This entry records volume per atom, Young's modulus and elastic constant C11 of 11 crystals of space group P3m1 that contain nitrogen. The values were calculated with PET-OMat-S, using UPET. The mean atomic mass was not calculated but followed from the formula.

| crystal | volume per atom (Å³) | mean atomic mass (u) | Young's modulus (GPa) | C11 (GPa) |
|---|---|---|---|---|
| AlFeAsN | 15.79 | 42.9 | 56.6 | 88 |
| ZrHfCrN3 | 10.80 | 60.6 | 337.5 | 433 |
| AlGaIn4N6 | 14.42 | 53.3 | 170.3 | 223 |
| NbCrW2N4 | 10.08 | 71.1 | 439.6 | 536 |
| Al3Ga4BAs4N4 | 16.08 | 45.4 | 131.9 | 154 |
| In3SbPN | 25.54 | 85.2 | 50.2 | 73 |
| HfWCN | 11.30 | 97.1 | 479.0 | 579 |
| InB2N3 | 8.91 | 29.7 | 254.0 | 283 |
| ZrHfRuN3 | 11.07 | 68.8 | 340.7 | 464 |
| ZnSnN2 | 14.05 | 53.0 | 160.8 | 228 |
| TiV2MoN4 | 9.27 | 37.7 | 546.6 | 571 |

Where the Young's modulus was higher, the elastic constant C11 was mostly higher too. AlGaIn4N6 and ZnSnN2 did not fit the tendency. AlGaIn4N6 had the higher Young's modulus, 170.3 GPa against 160.8 GPa, and still the lower elastic constant C11, 223 GPa against 228 GPa.